Below are formation energy, density, band gap and mean nearest-neighbour distance of 9 crystals of space group P4/mmm that contain oxygen. All values were calculated in VASP with HSE06.

| crystal | formation energy (eV/atom) | density (g/cm³) | band gap (eV) | mean nearest-neighbour distance (Å) |
|---|---|---|---|---|
| MgScNO | -2.41 | 3.9 | 2.00 | 2.1801 |
| KNaNb2O6 | -2.63 | 4.6 | 2.92 | 2.1400 |
| YMgNO | -2.21 | 4.7 | 2.20 | 2.2488 |
| LaMgNO | -1.81 | 5.3 | 1.21 | 2.3288 |
| Ca2HfTiO6 | -3.31 | 5.4 | 3.25 | 2.1024 |
| BaCaSn2O6 | -2.24 | 6.3 | 3.07 | 2.1992 |
| Sr2HfTiO6 | -3.41 | 6.4 | 3.36 | 2.1306 |
| NaSr2AuO4 | -1.82 | 6.4 | 3.17 | 2.1942 |
| Sr2LiAuO4 | -1.92 | 6.6 | 3.04 | 2.1678 |

The band gap ranges from 1.21 eV for LaMgNO to 3.36 eV for Sr2HfTiO6. In most cases a crystal with a larger mean nearest-neighbour distance has a smaller band gap. Compared with KNaNb2O6, NaSr2AuO4 has the larger mean nearest-neighbour distance (2.1942 Å against 2.1400 Å), yet its band gap of 3.17 eV is larger than the 2.92 eV of KNaNb2O6. The 3 crystals that contain magnesium have a mean band gap of 1.80 eV, the others one of 3.13 eV. Calculations of this kind cannot tell whether each crystal can be made, and some of them exist only on paper.